# Table of single layers with band gap, mean nearest-neighbour distance and ionisation energy

The table lists band gap, mean nearest-neighbour distance and ionisation energy for 14 single layers. I calculated all values with optB88-vdW in SIESTA.

```json
[
  {"crystal": "FeCl3", "band gap (eV)": 0.340, "mean nearest-neighbour distance (Å)": 2.411, "ionisation energy (eV)": 7.34},
  {"crystal": "GaTe", "band gap (eV)": 1.464, "mean nearest-neighbour distance (Å)": 2.602, "ionisation energy (eV)": 5.44},
  {"crystal": "CaCl2", "band gap (eV)": 5.741, "mean nearest-neighbour distance (Å)": 2.753, "ionisation energy (eV)": 8.35},
  {"crystal": "ZrHfSe2S2", "band gap (eV)": 0.760, "mean nearest-neighbour distance (Å)": 2.596, "ionisation energy (eV)": 6.06},
  {"crystal": "PbBr2", "band gap (eV)": 2.904, "mean nearest-neighbour distance (Å)": 3.082, "ionisation energy (eV)": 7.25},
  {"crystal": "Zr2HfSnO8", "band gap (eV)": 2.345, "mean nearest-neighbour distance (Å)": 2.119, "ionisation energy (eV)": 8.05},
  {"crystal": "HfBrN", "band gap (eV)": 2.086, "mean nearest-neighbour distance (Å)": 2.339, "ionisation energy (eV)": 6.17},
  {"crystal": "SbBr3", "band gap (eV)": 2.507, "mean nearest-neighbour distance (Å)": 2.870, "ionisation energy (eV)": 6.85},
  {"crystal": "SnO", "band gap (eV)": 2.452, "mean nearest-neighbour distance (Å)": 2.189, "ionisation energy (eV)": 5.41},
  {"crystal": "HfSe2", "band gap (eV)": 0.745, "mean nearest-neighbour distance (Å)": 2.689, "ionisation energy (eV)": 5.85},
  {"crystal": "ZrSnN2Cl2", "band gap (eV)": 1.157, "mean nearest-neighbour distance (Å)": 2.349, "ionisation energy (eV)": 7.33},
  {"crystal": "NbS2Cl2", "band gap (eV)": 1.516, "mean nearest-neighbour distance (Å)": 2.362, "ionisation energy (eV)": 5.69},
  {"crystal": "BN", "band gap (eV)": 4.622, "mean nearest-neighbour distance (Å)": 1.461, "ionisation energy (eV)": 6.11},
  {"crystal": "InS", "band gap (eV)": 1.632, "mean nearest-neighbour distance (Å)": 2.578, "ionisation energy (eV)": 6.55}
]
```

The mean nearest-neighbour distance is largest for PbBr2, with 3.082 Å, and smallest for BN, with 1.461 Å. Sorting by ionisation energy gives no clear order in the mean nearest-neighbour distance.